This file holds formation energy and density for 16 crystals that contain indium. The values come from PBEsol calculations run in GPAW 26.7.0. Mean atomic mass comes from the chemical formula, not from the calculations.

```
crystal                    formation energy (eV/atom)  mean atomic mass (u)  density (g/cm³)
Al2In2SeS3 (Pm)                                -0.650                 57.34            4.306
InCuAu (P6_3/mmc)                              -0.054                125.11           12.573
Nb6InTl (Pm-3)                                  0.047                109.58            9.987
Sc3InN4 (I4/mmm)                               -1.478                 38.21            5.521
Ga2InSb2As (Imm2)                              -0.160                 95.45            5.589
Zn4In2CuAgSe8 (Amm2)                           -0.517                 80.90            5.611
BaInH3 (cubic perovskite)                      -0.102                 51.03            5.546
AlGaIn2Sb4 (P-4m2)                             -0.095                101.67            5.375
In3IO4 (P4/mmm)                                -1.198                 66.92            6.751
InPt3 (Cu3Au type)                             -0.380                175.01           18.267
GaInCu2Se4 (I-4)                               -0.435                 78.44            5.689
In8Cu5Au3 (P-3m1)                              -0.092                114.20            9.684
LiInTl2Cl6 (P4/mmm)                            -1.205                 74.32            4.815
In4AsN3 (P-43m)                                 0.124                 72.03            6.604
GaInGeSe4 (I-4m2)                              -0.299                 81.87            5.955
Sr3Hf3In2C2 (P-4m2)                            -0.011                105.20            7.732
```

The highest density belongs to InPt3 (18.267 g/cm³). The lowest density belongs to Al2In2SeS3 (4.306 g/cm³). The table shows a trend. Where the density is higher, the mean atomic mass is mostly higher.

Compare In3IO4 and AlGaIn2Sb4. In3IO4 has the higher density, 6.751 g/cm³ against 5.375 g/cm³. But its mean atomic mass is lower, 66.92 u against 101.67 u. Density is mean atomic mass divided by volume per atom. AlGaIn2Sb4 has the heavier atoms. But its volume per atom is 31.41 Å³, while that of In3IO4 is 16.46 Å³. The extra room makes AlGaIn2Sb4 the less dense crystal. In4AsN3 and Ga2InSb2As also break the trend. Density: 6.604 g/cm³ for In4AsN3, 5.589 g/cm³ for Ga2InSb2As. Mean atomic mass: 72.03 u for In4AsN3, 95.45 u for Ga2InSb2As. So In4AsN3 has the higher density but the lower mean atomic mass. Ga2InSb2As has heavier atoms than In4AsN3, but a lower density. The atoms in Ga2InSb2As are spread over more space: 28.35 Å³ per atom, compared with 18.11 Å³. That accounts for the difference. Compare Sc3InN4 (density 5.521 g/cm³, mean atomic mass 38.21 u) with Ga2InSb2As (density 5.589 g/cm³, mean atomic mass 95.45 u). The density is close, the mean atomic mass is clearly different.